## Calculated volume per atom and density of states near the Fermi level for crystals that contain hafnium

I ran r2SCAN calculations in GPAW on 10 crystals that contain hafnium, and the table below collects their volume per atom and density of states near the Fermi level. The mean atomic mass needs no calculation. It is fixed by the formula. Caveat: calculations of this kind say nothing about whether all of these crystals can be made, and some have only been described on paper.

| crystal | structure | mean atomic mass (u) | volume per atom (Å³) | DOS within 0.2 eV of the Fermi level (states/eV per atom) |
|---|---|---|---|---|
| HfTiIr6 | Fm-3m | 172.5 | 14.85 | 0.72 |
| HfTaSiC | R3m | 99.9 | 14.75 | 0.62 |
| HfC | P6_3/mmc | 95.3 | 14.83 | 0.08 |
| HfRhGe | P-62m | 118.0 | 16.38 | 0.58 |
| HfTiC2 | R-3m | 62.6 | 11.39 | 0.13 |
| HfTa2SiC2 | P-3m1 | 98.7 | 13.53 | 0.57 |
| HfTiW2Si4 | Pmm2 | 88.3 | 15.59 | 0.43 |
| HfNbW2Si4 | Pmm2 | 93.9 | 15.87 | 0.40 |
| Sr3Hf3In2C2 | P-4m2 | 105.2 | 23.28 | 0.25 |
| ZrHfCN | Cm | 73.9 | 12.31 | 0.22 |

For density of states near the Fermi level, the range runs from 0.08 states/eV per atom for HfC up to 0.72 states/eV per atom for HfTiIr6. The density of states near the Fermi level and the mean atomic mass tend to rise together in this table. HfTa2SiC2 and Sr3Hf3In2C2 do not fit the tendency. With 0.57 states/eV per atom against 0.25 states/eV per atom, HfTa2SiC2 has the higher density of states near the Fermi level, while its mean atomic mass of 98.7 u is lower than the 105.2 u of Sr3Hf3In2C2. Mean density of states near the Fermi level: 0.31 states/eV per atom for the 6 crystals that contain carbon, 0.53 states/eV per atom for all others.